# Crystals that contain nitrogen: calculated density of states near the Fermi level and net spin moment per atom

For 7 crystals that contain nitrogen, the density of states near the Fermi level and net spin moment per atom listed in the table are results of calculations carried out with VASP at the r2SCAN+rVV10 level. All crystals were first relaxed at the rev-vdW-DF2 level, and these structures were then used throughout. Only the mean atomic mass is independent of the calculations, being determined by the formula alone.

\begin{tabular}{lrrr}
\hline
crystal & DOS within 0.2 eV of the Fermi level (states/eV per atom) & net moment per atom (μB) & mean atomic mass (u) \\
\hline
CrPb2N2 (I4/mmm) & 0.37 & 0.41 & 98.88 \\
MnSnN2 (P3m1) & 0.24 & 0.72 & 50.42 \\
Co2NF (R3m) & 0.29 & 0.67 & 37.72 \\
FePb2N2 (I4/mmm) & 0.34 & 0.72 & 99.65 \\
CrCuIN (R3m) & 0.46 & 0.81 & 64.11 \\
MnPb2N2 (I4/mmm) & 0.29 & 0.62 & 99.47 \\
VPbAsN (P3m1) & 0.41 & 0.31 & 86.77 \\
\hline
\end{tabular}

Within this table, the density of states near the Fermi level and the mean atomic mass show no clear relation to each other. The density of states near the Fermi level spans the range from 0.24 states/eV per atom for MnSnN2 to 0.46 states/eV per atom for CrCuIN.